Calculated heat capacity at 300 K and formation energy for a set of crystals of space group R-3m

For 12 crystals of space group R-3m, the heat capacity at 300 K and formation energy given below were computed with VASP at the PBEsol level.

```
crystal,isobaric heat capacity at 300 K (J/(K·mol of atoms)),formation energy (eV/atom)
ZrTi2B6,15.1,-1.067
Ti2TaB6,15.3,-1.023
ZrAl2B6,16.8,-0.306
ScAlN2,18.0,-1.667
CoCuO2,18.1,-0.962
ScGaN2,19.8,-1.104
ScInN2,20.5,-0.940
Al3Cu,23.9,-0.055
AlAg,24.6,-0.072
CuPt,24.6,-0.157
TlBiTe2,25.4,-0.275
AgInTe2,25.9,-0.172
```

The highest heat capacity at 300 K in the table, 25.9 J/(K·mol of atoms), belongs to AgInTe2, and the lowest, 15.1 J/(K·mol of atoms), to ZrTi2B6. A higher heat capacity at 300 K is, for the most part, accompanied by a higher formation energy. This tendency is not without exceptions. Although ScGaN2 has the higher heat capacity at 300 K (19.8 J/(K·mol of atoms) against 16.8 J/(K·mol of atoms) for ZrAl2B6), its formation energy of −1.104 eV/atom is lower than that of ZrAl2B6, −0.306 eV/atom.